The table lists the electron affinity and mean nearest-neighbour distance of 9 films that contain nickel. All values were calculated with r2SCAN+rVV10 in the unnamed code.

```
crystal,crystal structure,film,electron affinity (eV),mean nearest-neighbour distance (Å)
LaNiBi(110),half-Heusler,11.7 Å,3.31,2.696
HfNiGe(110),half-Heusler,8.2 Å,4.06,2.437
TiNiGe(110),half-Heusler,9.9 Å,4.23,2.372
SrNiO3(10-10),P6_3mc,4.6 Å,2.68,1.988
Y2ZnNiO6(11-20),R-3,5.4 Å,5.80,1.932
LiNiSO(11-20),P3m1,6.0 Å,5.15,1.929
BaNiF6(11-20),R-3m,3.7 Å,6.61,1.894
NbNiO4(010),P2/c,10.9 Å,7.90,1.876
MgNiO3(0001),R-3,13.5 Å,6.50,1.875
```

LaNiBi(110) has the largest mean nearest-neighbour distance in the table, at 2.696 Å. MgNiO3(0001) has the smallest, at 1.875 Å. Where the mean nearest-neighbour distance is larger, the electron affinity is mostly smaller. Check HfNiGe(110) and SrNiO3(10-10) for yourself. HfNiGe(110) has the larger mean nearest-neighbour distance (2.437 Å, against 1.988 Å for SrNiO3(10-10)), yet its electron affinity (4.06 eV) is larger than that of SrNiO3(10-10) (2.68 eV).